The table lists energy above the bulk and ionisation energy for 6 sheets that contain sulfur, calculated with vdW-DF-C09 in SIESTA 5.4.2.

| crystal | form | energy above the bulk (J/m²) | ionisation energy (eV) |
|---|---|---|---|
| Sn3Se2S4 | 2 layers | 0.35 | 6.29 |
| Al2Ge2S5 | single layer | 0.43 | 5.39 |
| ZrHf2S6 | single layer | 0.47 | 6.28 |
| GeS | 2 layers | 0.69 | 4.87 |
| GaS | 3 layers | 0.40 | 5.66 |
| InS | single layer | 0.39 | 6.41 |

Sorting by energy above the bulk roughly reverses the order by ionisation energy, with lower ionisation energies mostly among crystals of higher energy above the bulk. Not every pair fits. Although the energy above the bulk of ZrHf2S6 is higher than that of Al2Ge2S5 (0.47 J/m², 0.43 J/m²), its ionisation energy, 6.28 eV, is higher than the 5.39 eV of Al2Ge2S5. Of all entries, InS reaches the highest ionisation energy, 6.41 eV, while GeS has the lowest ionisation energy, 4.87 eV.